Calculated density of states near the Fermi level, band gap and mean nearest-neighbour distance of crystals of space group R-3m that contain selenium

For this screening we calculated the density of states near the Fermi level, band gap and mean nearest-neighbour distance of 6 crystals of space group R-3m that contain selenium using LDA as implemented in GPAW 26.7.0, and the results are collected in the table. Mean atomic masses are included for reference. They come from the formulas, not from the calculations. Keep in mind that LDA usually gives band gaps smaller than those found by measurement.

| crystal | DOS within 0.2 eV of the Fermi level (states/eV per atom) | band gap (eV) | mean atomic mass (u) | mean nearest-neighbour distance (Å) |
|---|---|---|---|---|
| NaTiSe2 | 0.66 | 0.0 | 57.20 | 2.64 |
| TaSe2 | 0.51 | 0.0 | 112.96 | 2.57 |
| Cd2TeSe | 0.32 | 0.0 | 107.85 | 2.84 |
| Cd2SeS | 0.25 | 0.0 | 83.96 | 2.71 |
| Zn2TeSe | 0.32 | 0.0 | 84.33 | 2.66 |
| ZnPbSe2 | 0.07 | 0.0 | 107.63 | 2.73 |

Cd2TeSe stands out with the largest mean nearest-neighbour distance in the table (2.84 Å), and TaSe2 has the smallest mean nearest-neighbour distance (2.57 Å). Sorting the table by density of states near the Fermi level shows that the mean nearest-neighbour distance mostly goes the other way, so a higher density of states near the Fermi level tends to go with a smaller mean nearest-neighbour distance. Not every crystal fits, though. Cd2TeSe has a density of states near the Fermi level of 0.32 states/eV per atom against 0.25 states/eV per atom for Cd2SeS, but its mean nearest-neighbour distance, at 2.84 Å, is larger than the 2.71 Å of Cd2SeS.